For 12 crystals of two elements, the minimum optical phonon frequency and maximum zone-centre phonon frequency without LO shift were computed with PET-OMAD-S. The program used was UPET 0.3.1. The table summarises the results. Only the mean atomic mass is not a calculated quantity here, as it follows from the formula.

```
crystal          min. optical phonon at Γ (cm⁻¹)  max. phonon at Γ, no LO shift (cm⁻¹)  mean atomic mass (u)
NbH2 (fluorite)                          1085.21                                  1283                    32
VC (P6_3/mmc)                             284.95                                   714                    31
WO2 (P4_2/mnm)                            143.09                                   736                    72
Hf2Si (I4/mcm)                             98.45                                   330                   128
Ta3Nb (P4/mmm)                             81.04                                   192                   159
Ge2C (P-3m1)                               80.98                                   655                    52
Cu7Pd (Pmm2)                               73.02                                   263                    69
Si7Ge5 (Pmm2)                              64.83                                   476                    47
GaSb (P4/mmm)                              46.20                                   112                    96
GeSn3 (P-4m2)                              39.40                                   210                   107
BaTe2 (I4/mcm)                            -31.30                                   171                   131
SbF3 (Fm-3m)                             -206.28                                   353                    45
```

Among these crystals, the maximum zone-centre phonon frequency without LO shift is highest for NbH2 and lowest for GaSb, with values of 1283 cm⁻¹ and 112 cm⁻¹ respectively. There is a general tendency for the mean atomic mass to be lower where the maximum zone-centre phonon frequency without LO shift is higher. The trend does not hold for WO2 and SbF3. Although the maximum zone-centre phonon frequency without LO shift of WO2 is higher (736 cm⁻¹ compared with 353 cm⁻¹), its mean atomic mass of 72 u is higher than the 45 u of SbF3. The table lists phonon frequencies, and by convention an imaginary frequency is written as a negative number. When one appears, we conclude that the structure, in this form, is not stable.